Calculated minimum optical phonon frequency and maximum zone-centre phonon frequency without LO shift of crystals that contain tellurium

For 12 crystals that contain tellurium, the table gives the minimum optical phonon frequency and maximum zone-centre phonon frequency without LO shift as calculated with PET-MAD-S 1.6 in UPET 0.3.1.

```
crystal              min. optical phonon at Γ (cm⁻¹)  max. phonon at Γ, no LO shift (cm⁻¹)
GeSb2Te4 (I-4m2)                              −117.7                                   119
KTlTe (Pnma)                                    20.0                                   132
Pb4Te2SeS (C2/m)                                32.8                                   160
Pb4Te2SeS (Pmm2)                               −84.9                                   163
MgPb2TeSe2 (I4/mmm)                             27.2                                   170
ZnCdTe2 (R3m)                                   38.2                                   175
Ge4Te3Se (Cm)                                   61.4                                   186
Zn2TeSe (R3m)                                   52.3                                   208
CuGeAsTe (R3m)                                  52.0                                   245
MgZn5Sn2Te8 (P3m1)                             −51.9                                   262
ScSbTe2S (Cm)                                  −58.8                                   281
Zn3BeCd4Te8 (Pm)                                23.9                                   416
```

In this table, maximum zone-centre phonon frequency without LO shift and minimum optical phonon frequency show no clear relation.

The table reports imaginary phonon frequencies with a minus sign, so a negative entry tells us that this form of the structure is not stable.